**Crystals of space group Pm-3m: calculated density and volume per atom**

Below we give the density and volume per atom for 10 crystals of space group Pm-3m, as calculated with PBE in the unnamed code. We derive the mean atomic mass from each formula, independently of the calculations.

```
crystal   mean atomic mass (u)  density (g/cm³)  volume per atom (Å³)
H                            1             0.54                  3.09
TiH6                         8             2.57                  4.97
P                           31             3.52                 14.60
CaYS6                       40             3.15                 21.21
Ga3InP4                     56             5.08                 18.32
LuTi3F                      68             6.57                 17.06
SbSe4                       88             5.61                 25.92
Lu3AlAs4                   106             7.86                 22.48
NbCd3Rh                    107             7.20                 24.58
Zr4W                       110             7.30                 24.96
```

The highest density belongs to Lu3AlAs4 (7.86 g/cm³) and the lowest density to H (0.54 g/cm³). A higher mean atomic mass mostly goes with a higher density in this set. One exception is CaYS6: its mean atomic mass is higher than that of P (40 u against 31 u), yet its density is lower (3.15 g/cm³ against 3.52 g/cm³). The volume per atom of CaYS6 is 21.21 Å³, compared with 14.60 Å³ for P. This larger volume outweighs the heavier atoms of CaYS6 and makes it less dense than P, as density equals mean atomic mass over volume per atom.